For 14 crystals of space group Cmmm, the following table gives the Fermi velocity, density of states near the Fermi level, formation energy and mean nearest-neighbour distance. These values come from calculations with LDA, carried out in SIESTA 5.4.2.

| crystal | mean Fermi velocity (×10⁵ m/s) | DOS within 0.2 eV of the Fermi level (states/eV per atom) | formation energy (eV/atom) | mean nearest-neighbour distance (Å) |
|---|---|---|---|---|
| HfTi2N | 3.827 | 0.42 | -1.3695 | 2.0829 |
| TaSi | 8.464 | 0.41 | -0.3011 | 2.5607 |
| AlCo2Mo | 2.760 | 0.81 | -0.2276 | 2.5093 |
| TiAl2W | 4.256 | 0.52 | -0.2199 | 2.7086 |
| Ta2AlGa | 5.674 | 0.39 | -0.1976 | 2.7747 |
| TaCo2Mo | 4.050 | 0.91 | -0.1081 | 2.6006 |
| NbMo | 8.167 | 0.59 | -0.0905 | 2.7429 |
| NbCo2Mo | 4.089 | 0.93 | -0.0704 | 2.6027 |
| NbW | 8.135 | 0.57 | -0.0583 | 2.7554 |
| Co2WMo | 4.904 | 0.60 | -0.0408 | 2.5847 |
| AuPd3 | 2.812 | 1.44 | -0.0154 | 2.7505 |
| WMo | 7.947 | 0.55 | -0.0046 | 2.7038 |
| AuPt3 | 4.010 | 1.15 | 0.0531 | 2.7712 |
| AuRh3 | 3.209 | 1.62 | 0.2006 | 2.7100 |

Crystals with a higher density of states near the Fermi level tend to have a higher formation energy as well, although this is a tendency rather than a strict rule. TaCo2Mo and WMo run against this tendency. TaCo2Mo has the higher density of states near the Fermi level (0.91 states/eV per atom against 0.55 states/eV per atom), while its formation energy of -0.1081 eV/atom is lower than the -0.0046 eV/atom of WMo. The same reversal appears when AlCo2Mo is compared with NbW. The density of states near the Fermi level of AlCo2Mo, 0.81 states/eV per atom, is higher than that of NbW, 0.57 states/eV per atom, whereas the formation energy of AlCo2Mo is lower, at -0.2276 eV/atom against -0.0583 eV/atom. Among the crystals in the table, 3 contain gold. Their mean formation energy is 0.0794 eV/atom, whereas the mean for the others is -0.2444 eV/atom.